# Crystals that contain gallium: calculated density and minimum optical phonon frequency

The table below contains 6 crystals that contain gallium, together with their density and minimum optical phonon frequency as calculated in the unnamed plane-wave code with PBE.

```
crystal,density (g/cm³),min. optical phonon at Γ (cm⁻¹)
Ga5AsP4 (R3m),4.2,51.2
Al2GaSb2As (Imm2),4.4,64.8
ScAl2GaO6 (R3),4.5,182.4
Al2GaInSb4 (P-4m2),4.8,41.1
Ga3SbAs2 (P3m1),5.2,44.8
Y2Sc3GaN6 (C2/m),5.2,-64.3
```

In most cases, the crystals with a higher minimum optical phonon frequency are those with a lower density. One exception concerns ScAl2GaO6 and Ga5AsP4. The minimum optical phonon frequency is higher for ScAl2GaO6 (182.4 cm⁻¹) than for Ga5AsP4 (51.2 cm⁻¹), while the density of ScAl2GaO6, at 4.5 g/cm³, is higher than that of Ga5AsP4, at 4.2 g/cm³. In the table of phonon frequencies, a negative entry denotes an imaginary frequency. Such a frequency indicates that the structure is not stable in the form considered.